## Crystals that contain iodine and their calculated volume per atom, band gap and density

This table reports calculated volume per atom, band gap and density for 10 crystals that contain iodine. The calculations were made with PBE+D3(BJ) in VASP.

| crystal | volume per atom (Å³) | band gap (eV) | density (g/cm³) |
|---|---|---|---|
| AgI (P6_3mc) | 31.10 | 1.446 | 6.3 |
| NaI3 (I4/mmm) | 37.44 | 0.000 | 4.5 |
| TaAsI (P-6m2) | 22.78 | 0.000 | 9.3 |
| TaBiPI (P3m1) | 24.13 | 0.000 | 9.4 |
| SnI2 (CdI2 type) | 40.19 | 1.680 | 5.1 |
| AgAuICl (Pmm2) | 25.55 | 0.174 | 7.6 |
| Sb2SeSI2 (P2_1/m) | 29.77 | 1.357 | 5.7 |
| AgI (P4/nmm) | 30.07 | 1.247 | 6.5 |
| Hg3AsSe4I (P6_3mc) | 28.61 | 1.147 | 7.2 |
| AgAuI2O8 (R3m) | 31.66 | 0.000 | 3.0 |

Crystals with a higher density mostly have a smaller volume per atom. Compared with AgAuI2O8, SnI2 has a higher density, 5.1 g/cm³ against 3.0 g/cm³. Its volume per atom, however, is larger: 40.19 Å³ for SnI2 and 31.66 Å³ for AgAuI2O8. Density is mean atomic mass over volume per atom, so the larger volume per atom of SnI2 is outweighed by its mean atomic mass of 124 u, compared with 57 u for AgAuI2O8. This makes SnI2 the denser crystal. The density ranges from 3.0 g/cm³ for AgAuI2O8 to 9.4 g/cm³ for TaBiPI.